The substitution energy and gap between filled and empty levels of arsenic-doped crystals that contain nitrogen from calculation

Every value in the table below is a calculated one: Quantum ESPRESSO was used with PBEsol to obtain the substitution energy and gap between filled and empty levels of 9 arsenic-doped crystals that contain nitrogen.

| crystal | crystal structure | defect | substitution energy (eV) | gap between filled and empty levels (eV) |
|---|---|---|---|---|
| BN | zinc blende | As-doped, cell of 54 atoms | 9.94 | 3.01 |
| AlN | rock salt | As-doped, cell of 54 atoms | 8.41 | 2.99 |
| GaAlN2 | Pmn2_1 | As-doped, cell of 32 atoms | 3.78 | 2.02 |
| AlGa5N6 | R3 | As-doped, cell of 48 atoms | 3.33 | 1.75 |
| YGa4InN6 | P3m1 | As-doped, cell of 36 atoms | 1.01 | 0.76 |
| Ga2InN3 | R3 | As-doped, cell of 24 atoms | 1.45 | 0.60 |
| Li5GaTeN2 | P4/mmm | As-doped, cell of 36 atoms | 1.11 | 0.00 |
| Hf2SN2 | P6_3/mmc | As-doped, cell of 30 atoms | 2.87 | 0.00 |
| Zr2SN2 | P6_3/mmc | As-doped, cell of 30 atoms | 2.80 | 0.00 |

If you sort the table by substitution energy, you will find that a higher substitution energy generally means a larger gap between filled and empty levels. One exception is worth pointing out: As-doped Hf2SN2 has a higher substitution energy than As-doped YGa4InN6 (2.87 eV against 1.01 eV), but its gap between filled and empty levels is smaller, 0.00 eV compared with 0.76 eV. Each defect here is neutral, and its energy is counted for atoms exchanged with the pure elements.